# Transverse speed of sound, elastic constant C44 and elastic constant C12 for crystals of space group P-6m2: calculated values

Here we have 10 crystals of space group P-6m2. Their transverse speed of sound, elastic constant C44 and elastic constant C12 were computed with MACE-MPA-0, using MACE.

| crystal | transverse speed of sound (km/s) | C44 (GPa) | C12 (GPa) |
|---|---|---|---|
| AlGaIn2O6 | 3.582 | 99.54 | 135.37 |
| HfWN2 | 2.512 | 81.56 | 117.69 |
| Sc2GaInO6 | 3.561 | 79.80 | 153.78 |
| Co3Pd | 3.000 | 70.49 | 147.20 |
| Sc2ZnGeO6 | 3.026 | 62.55 | 145.51 |
| La2GaInNi8 | 2.390 | 48.13 | 94.20 |
| AlGaIn2S6 | 2.745 | 36.53 | 80.50 |
| AlGaIn2Se6 | 1.606 | 22.47 | 68.38 |
| Zn4Bi3Sb | 1.021 | 14.28 | 45.71 |
| Zn2TeSe | 1.153 | 4.16 | 58.53 |

At one end of the transverse speed of sound range we find AlGaIn2O6 with 3.582 km/s, and at the other end Zn4Bi3Sb with 1.021 km/s. On the whole, the transverse speed of sound follows the elastic constant C12: a crystal with a higher elastic constant C12 usually has a higher transverse speed of sound. The tendency does not hold for Co3Pd compared with AlGaIn2O6. Although the elastic constant C12 of Co3Pd is higher, at 147.20 GPa against 135.37 GPa, its transverse speed of sound of 3.000 km/s is lower than the 3.582 km/s of AlGaIn2O6. Among the crystals that contain oxygen, 3 in number, the mean transverse speed of sound is 3.390 km/s. For the other crystals it is 2.061 km/s. In the series AlGaIn2O6 3.582 km/s, AlGaIn2S6 2.745 km/s, AlGaIn2Se6 1.606 km/s, only one element changes, moving down its group, and the transverse speed of sound falls at every step.